Films with (010) faces: band gap, ionisation energy and electron affinity

Below are 12 films with (010) faces with their band gap, ionisation energy and electron affinity. All values come from LDA calculations run in VASP. Before these calculations, all structures had been relaxed with PBEsol.

| crystal | crystal structure | film | band gap (eV) | ionisation energy (eV) | electron affinity (eV) |
|---|---|---|---|---|---|
| TiO2(010) | Pbca | 9.2 Å | 2.520 | 8.2 | 5.70 |
| Al2GaIn2As5(010) | Cm | 8.3 Å | 1.057 | 5.3 | 4.26 |
| SnSiO4(010) | Cmmm | 6.4 Å | 1.622 | 7.9 | 6.23 |
| YTaO4(010) | P2/c | 16.3 Å | 4.003 | 7.9 | 3.92 |
| Al6As5P(010) | Cm | 12.0 Å | 0.953 | 5.6 | 4.62 |
| Cd2SnO4(010) | Pbam | 5.0 Å | 0.899 | 6.0 | 5.14 |
| GeSnTe2(010) | Cm | 8.6 Å | 0.415 | 4.7 | 4.28 |
| ScAl2InO6(010) | P2_1/c | 7.7 Å | 2.333 | 6.6 | 4.28 |
| GeSnO4(010) | Cmmm | 6.6 Å | 1.321 | 8.0 | 6.70 |
| AlGaIn2P4(010) | Cm | 10.0 Å | 1.340 | 5.6 | 4.22 |
| SnS(010) | Pnma | 6.0 Å | 0.669 | 5.1 | 4.48 |
| AlIn2As3(010) | Imm2 | 12.6 Å | 0.836 | 5.2 | 4.33 |

The band gap mostly follows the ionisation energy. A crystal whose ionisation energy is higher usually also has a larger band gap. Compare GeSnO4(010) and ScAl2InO6(010): the ionisation energy of GeSnO4(010) is higher (8.0 eV against 6.6 eV), while its band gap of 1.321 eV is smaller than the 2.333 eV of ScAl2InO6(010). Cd2SnO4(010) and Al2GaIn2As5(010) form a further exception. Cd2SnO4(010)'s ionisation energy is higher, at 6.0 eV against 5.3 eV, and still its band gap is smaller: 0.899 eV against 1.057 eV for Al2GaIn2As5(010). Averaged over the 6 crystals that contain oxygen, the ionisation energy is 7.4 eV. For the rest it is 5.2 eV. The highest ionisation energy in the table belongs to TiO2(010) (8.2 eV), the lowest to GeSnTe2(010) (4.7 eV). With an ionisation energy of 7.9 eV for YTaO4(010) and 8.0 eV for GeSnO4(010), the two are close in ionisation energy, yet their band gaps differ clearly: 4.003 eV against 1.321 eV.